I calculated the minimum direct gap, ionisation energy and electron affinity of 8 films that contain gallium with PBEsol in SIESTA, and the results are in the table below. I should mention that the geometries were relaxed with LDA before these calculations were done.

```
crystal              crystal structure                    film  minimum direct gap (eV)  ionisation energy (eV)  electron affinity (eV)
GaInSbAs(11-20)                   P3m1                   4.3 Å                    1.464                     5.2                   3.692
Y2Ga5In3N10(11-20)                   –   8 Å, Y at the surface                    1.376                     3.5                   2.101
Al2Ga5In3N10(11-20)                  –  8 Å, Al at the surface                    1.167                     5.4                   4.280
AlGa4As5(010)                       Cm                   8.0 Å                    1.292                     5.0                   4.010
Sc2Ga5In3N10(11-20)                  –  8 Å, Sc at the surface                    1.567                     4.1                   2.543
GaAuTe2(11-20)                    P3m1                   6.6 Å                    0.443                     5.0                   4.602
GaInN2(11-20)                        –  8 Å, In at the surface                    0.867                     5.3                   4.404
GaP(10-10)                    wurtzite                   9.9 Å                    1.457                     5.1                   3.796
```

GaAuTe2(11-20) has the largest electron affinity in the table, 4.602 eV, and Y2Ga5In3N10(11-20) the smallest, 2.101 eV. Crystals with a larger electron affinity mostly have a smaller minimum direct gap. Compare GaInSbAs(11-20) and Y2Ga5In3N10(11-20): the electron affinity is larger for GaInSbAs(11-20) (3.692 eV, against 2.101 eV), but the minimum direct gap is larger (1.464 eV, against 1.376 eV).